For 9 crystals that contain aluminium, we calculated the band gaps with HSE06, running PySCF 2.15.1. Here is what came out. The crystal structures were relaxed beforehand with PBE. We did not calculate the mean atomic mass. It is simply worked out from the formula.

| crystal | structure | mean atomic mass (u) | band gap (eV) |
|---|---|---|---|
| Al3InP4 | P-43m | 39.96 | 2.526 |
| AlGa2InSb4 | P3m1 | 96.04 | 0.000 |
| InAlN2 | P4/mmm | 42.45 | 1.978 |
| AlAsN2 | P3m1 | 32.48 | 0.381 |
| AlInAs2 | R3m | 72.91 | 0.979 |
| ScAl3N4 | P-43m | 22.74 | 4.437 |
| AlGaInP3 | P3m1 | 50.74 | 1.699 |
| AlGaBiSb | P3m1 | 106.86 | 0.000 |
| AlIn2As3 | P3m1 | 80.23 | 0.621 |

For the 3 crystals that contain nitrogen, the band gap comes to 2.265 eV on average, against 0.971 eV for the remaining ones. Where the band gap is larger, the mean atomic mass is usually lower. AlGaInP3 and AlAsN2 go against this. The band gap of AlGaInP3 is larger (1.699 eV versus 0.381 eV), but its mean atomic mass, 50.74 u, is higher than the 32.48 u of AlAsN2.